The following minimum direct gaps of 8 crystals of three elements were calculated with FLEUR MaX-R8.1 at the PBE level. Before these calculations, all structures had been relaxed with r2SCAN. Unlike the other columns, the mean atomic mass follows directly from the formula.

| crystal | structure | minimum direct gap (eV) | mean atomic mass (u) |
|---|---|---|---|
| HfPbS3 | cubic perovskite | 1.0 | 96.4 |
| Al3SbAs2 | I-4m2 | 1.2 | 58.8 |
| NaNbN2 | R-3m | 1.3 | 36.0 |
| Li3SbS4 | I-43m | 1.9 | 33.9 |
| BaTiO3 | cubic perovskite | 1.9 | 46.6 |
| SrTiO3 | cubic perovskite | 2.2 | 36.7 |
| CaTiO3 | cubic perovskite | 2.4 | 27.2 |
| NaLi3H4 | Pmmm | 3.5 | 6.0 |

In general, the minimum direct gap is smaller where the mean atomic mass is higher. Compare BaTiO3 with NaNbN2: the mean atomic mass is 46.6 u against 36.0 u, while the minimum direct gap is 1.9 eV against 1.3 eV, so the minimum direct gap of BaTiO3 is larger despite its higher mean atomic mass. The minimum direct gap of NaLi3H4, 3.5 eV, is the largest minimum direct gap listed, while that of HfPbS3, 1.0 eV, is the smallest minimum direct gap.